The table below collects the lattice parameter b and mean nearest-neighbour distance for 8 crystals of space group I2_12_12_1. Every value comes from a Stillinger-Weber calculation carried out in LAMMPS.

\begin{tabular}{lrr}
\hline
crystal & b (Å) & mean nearest-neighbour distance (Å) \\
\hline
Zn2HgTe3 & 7.4163 & 2.759 \\
ZnCdTeSe & 6.1060 & 2.568 \\
Zn2HgSe3 & 6.9290 & 2.572 \\
Zn2CdSe3 & 6.9690 & 2.581 \\
ZnCdSeS & 5.7194 & 2.439 \\
Zn2SeS & 5.5828 & 2.387 \\
Cd2SeS & 5.9494 & 2.556 \\
ZnCd2Se3 & 7.3296 & 2.634 \\
\hline
\end{tabular}

The mean nearest-neighbour distance ranges from 2.387 Å for Zn2SeS up to 2.759 Å for Zn2HgTe3. The order of the crystals by lattice parameter b matches their order by mean nearest-neighbour distance entry for entry.